Table of formation energy, volume per atom and density for crystals that contain selenium

Below are 7 crystals that contain selenium. We calculated their formation energy, volume per atom and density with PBE+D3(BJ), using GPAW. Note the difference: the mean atomic mass is not computed. It is fixed by the formula.

| crystal | formation energy (eV/atom) | volume per atom (Å³) | mean atomic mass (u) | density (g/cm³) |
|---|---|---|---|---|
| Ga2Tl2Se3S (P3m1) | -0.3467 | 26.7 | 102.15 | 6.346 |
| GeSeS (P6_3mc) | -0.2491 | 20.8 | 61.22 | 4.892 |
| ZrSeS (C2/m) | -1.5218 | 23.0 | 67.42 | 4.864 |
| WMo3Se3S5 (P3m1) | -0.8703 | 18.1 | 72.41 | 6.629 |
| ZrHfTe2Se2 (P2/m) | -1.0846 | 26.4 | 113.81 | 7.159 |
| Bi3TeSe2 (P-3m1) | -0.2654 | 30.4 | 152.08 | 8.302 |
| HfPdTe2Se2 (Pm) | -0.6222 | 23.9 | 116.34 | 8.088 |

Of all crystals in the table, Bi3TeSe2 has the largest volume per atom (30.4 Å³). WMo3Se3S5 has the smallest volume per atom (18.1 Å³). Crystals with a higher mean atomic mass tend to have a larger volume per atom as well. Not all crystals follow it. HfPdTe2Se2 has a higher mean atomic mass than Ga2Tl2Se3S, 116.34 u versus 102.15 u. Its volume per atom, however, is smaller: 23.9 Å³ versus 26.7 Å³. Group the crystals by whether they contain sulfur. The 4 that do have a mean volume per atom of 22.1 Å³. Those that do not have a mean of 26.9 Å³.

Some of these crystals are known only on paper. These calculations do not tell us which ones can be made.